### Change in volume per atom and density of states near the Fermi level of point defects in crystals that contain nitrogen

Here are 10 point defects in crystals that contain nitrogen, each with its change in volume per atom and density of states near the Fermi level as calculated with r2SCAN in VASP.

| crystal | crystal structure | defect | change in volume (%) | DOS within 0.4 eV of the Fermi level (states/eV per atom) |
|---|---|---|---|---|
| TaNbCN | P-6 | 11.1% P | 2.320 | 0.253 |
| TaWN2 | Pmm2 | 25% O | 2.098 | 0.492 |
| Nb2CN | P-6m2 | Cl-doped, cell of 48 atoms | 1.456 | 0.432 |
| Zr2NbCN2 | Imm2 | 25% O | 0.695 | 0.386 |
| Zr3CN2 | P-6m2 | B-doped, cell of 36 atoms | 0.635 | 0.251 |
| Ta3Mo3N4 | P4mm | 25% O | 0.374 | 0.312 |
| Ti4NbC2N3 | R3m | 8.33% O | 0.232 | 0.361 |
| Zr5C2N3 | R-3m | 20% Hf | -0.927 | 0.238 |
| Na3N | P6/mmm | 25% O | -0.946 | 0.118 |
| Hf4C3N | Pm-3m | Ti-doped, cell of 32 atoms | -1.073 | 0.179 |

TaNbCN with 11.1% P has the largest change in volume per atom in the table, at 2.320 %. Ti-doped Hf4C3N has the smallest change in volume per atom, at -1.073 %. There is a clear tendency here. Where the density of states near the Fermi level is higher, the change in volume per atom is usually larger too.

Zr2NbCN2 with 25% O and TaNbCN with 11.1% P run the other way. The density of states near the Fermi level of Zr2NbCN2 with 25% O, at 0.386 states/eV per atom, is higher than the 0.253 states/eV per atom of TaNbCN with 11.1% P, yet the change in volume per atom of Zr2NbCN2 with 25% O is smaller, at 0.695 % against 2.320 %. Compare TaNbCN with 11.1% P and B-doped Zr3CN2. Their density of states near the Fermi level is nearly equal, 0.253 states/eV per atom and 0.251 states/eV per atom, while their change in volume per atom clearly differs, 2.320 % and 0.635 %.